Crystals of four elements, maximum atomic spin moment and formation energy

I calculated the maximum atomic spin moment and formation energy of 7 crystals of four elements with LAK, using VASP, and collected the results in the table below.

| crystal | structure | max. spin moment of an atom (μB) | formation energy (eV/atom) |
|---|---|---|---|
| Sr2LuFeO6 | Fm-3m | 2.75 | −2.77 |
| Sr2YFeO6 | Fm-3m | 2.75 | −2.75 |
| HfTi4CrN6 | P3m1 | 2.67 | −1.62 |
| Ba2WMoO6 | Fm-3m | 2.15 | −2.74 |
| RbKCrF6 | F-43m | 2.08 | −3.04 |
| Sr2ZrFeO6 | Fm-3m | 1.82 | −2.90 |
| ZrHf2MoO8 | P-42m | 1.70 | −3.42 |

I see a tendency for crystals with a higher formation energy to have a larger maximum atomic spin moment too, with some exceptions. This does not hold for Ba2WMoO6 and Sr2LuFeO6: Ba2WMoO6 has the higher formation energy of the two, −2.74 eV/atom against −2.77 eV/atom, and still the smaller maximum atomic spin moment, 2.15 μB against 2.75 μB.